**Computed band gaps across crystals that contain caesium**

The table lists the band gaps of 11 crystals that contain caesium, calculated with AM05 in VASP. Before these calculations, all structures had been relaxed with r2SCAN. Values of mean atomic mass follow from each formula and are not outputs of the calculations.

```
crystal,band gap (eV),mean atomic mass (u)
CsAgF3 (I4/mcm),0.00,60
Cs2AgSbBr6 (Fm-3m),0.76,97
CsPbCl3 (cubic perovskite),2.05,89
CsCo2As2 (I4/mmm),0.00,80
Cs2SiF6 (Fm-3m),7.38,45
CsAsH2O4 (P2_1/m),4.23,34
Cs4Si3Se3 (Fmm2),0.00,85
Cs2SiCl6 (Fm-3m),3.40,56
Cs4Si3Te3 (Fmm2),0.00,100
CsSrCl3 (cubic perovskite),5.10,65
CsPH2O4 (P2_1/m),5.45,29
```

The mean atomic mass generally runs against the band gap: a larger band gap mostly comes with a lower mean atomic mass. The tendency does not hold for CsPbCl3 and CsAgF3. With 2.05 eV against 0.00 eV, CsPbCl3 leads in band gap, while its mean atomic mass of 89 u is higher than the 60 u of CsAgF3.